The data cover 8 crystals that contain strontium. Their static permittivity and minimum optical phonon frequency were computed in the unnamed code at the PBE level.

```
crystal	structure	static relative permittivity	min. optical phonon at Γ (cm⁻¹)
SrCa2F6	I4/mmm	9	94
SrF2	fluorite	8	195
Sr2MgWO6	I4/m	24	-26
SrSb2O6	P-31m	10	116
SrMgH4	Cmc2_1	13	81
SrBiSbO6	P312	11	105
SrSnB2O6	R-3	10	114
SrCl2	fluorite	9	126
```

As a rule, a higher static permittivity comes with a lower minimum optical phonon frequency. The trend is clear but not strict. SrSb2O6 and SrCa2F6 go against this tendency. SrSb2O6 has the higher static permittivity of the two (10 against 9). Yet its minimum optical phonon frequency is higher (116 cm⁻¹ against 94 cm⁻¹). Among these crystals, the minimum optical phonon frequency is highest for SrF2 (195 cm⁻¹). It is lowest for Sr2MgWO6 (-26 cm⁻¹). A structure with an imaginary phonon frequency is not stable in that form. In the table, such frequencies appear with a negative sign. These calculations do not tell whether each crystal can be made. A few of them have only been described on paper.